### Calculated values of volume per atom and density for crystals that contain nitrogen

The table lists the volume per atom and density of 11 crystals that contain nitrogen, calculated with PET-OMAD-S in UPET. The mean atomic mass is not a calculated result but follows directly from the chemical formula.

```
crystal,structure,volume per atom (Å³),mean atomic mass (u),density (g/cm³)
Al7InN8,Cm,11.0,25.98,3.91
Sc4AlGaN6,P4/nmm,10.5,30.05,4.75
GaAlN2,P-6m2,10.4,31.18,4.96
Sc2AlInN4,P4/mmm,11.0,35.97,5.45
TiNbN2,R3m,12.4,42.20,5.64
ZrTi3Nb2N6,P3m1,10.1,42.06,6.91
NbMoCN,P3m1,10.4,53.72,8.54
NbAlWN3,P-62c,10.6,57.62,9.01
Nb6WC2N5,P3m1,10.8,59.67,9.22
Zr5Hf3N8,P-6m2,11.6,68.98,9.89
TaNbN2,P31m,11.3,75.47,11.11
```

Crystals with a higher mean atomic mass tend to have a higher density as well. The trend does not hold for TiNbN2 and ZrTi3Nb2N6. Although the mean atomic mass of TiNbN2 is higher (42.20 u compared with 42.06 u), its density is lower, at 5.64 g/cm³ against 6.91 g/cm³. Despite its heavier atoms, TiNbN2 has the lower density. Its volume per atom is 12.4 Å³, compared with 10.1 Å³ for ZrTi3Nb2N6. Values of the density lie between 3.91 g/cm³, for Al7InN8, and 11.11 g/cm³, for TaNbN2.